**Crystals that contain sulfur: minimum direct gaps**

The table below lists the minimum direct gaps of 9 crystals that contain sulfur, calculated with LDA in Elk 10.4.9. These calculations start from structures relaxed with PBEsol. The mean atomic mass follows from the formula alone and is not computed.

```
crystal      structure  minimum direct gap (eV)  mean atomic mass (u)
ZnCdHgS3          P3m1                    0.325                 79.09
BaCu2S2         I4/mmm                    0.354                 65.71
PtS           P4_2/mmc                    0.421                113.57
ZrHfS4           I-4m2                    0.556                 66.33
ZrSO            P4/nmm                    0.595                 46.43
Zn2GaCuS4        I-42m                    1.215                 49.03
KS            P6_3/mmc                    1.416                 35.58
ZnS        zinc blende                    1.979                 48.72
ZnS             P6_3mc                    2.004                 48.72
```

- Of all entries, ZnS (P6_3mc) has the largest minimum direct gap (2.004 eV) and ZnCdHgS3 the smallest (0.325 eV).
- A larger minimum direct gap mostly goes with a lower mean atomic mass in this table.
- The trend does not hold for every pair. ZnS (P6_3mc) has the larger minimum direct gap (2.004 eV against 1.416 eV), yet its mean atomic mass is higher than that of KS (48.72 u against 35.58 u).
- Split the table into the 4 crystals that contain zinc and the rest. The mean minimum direct gap is 1.381 eV for the first group and 0.668 eV for the second.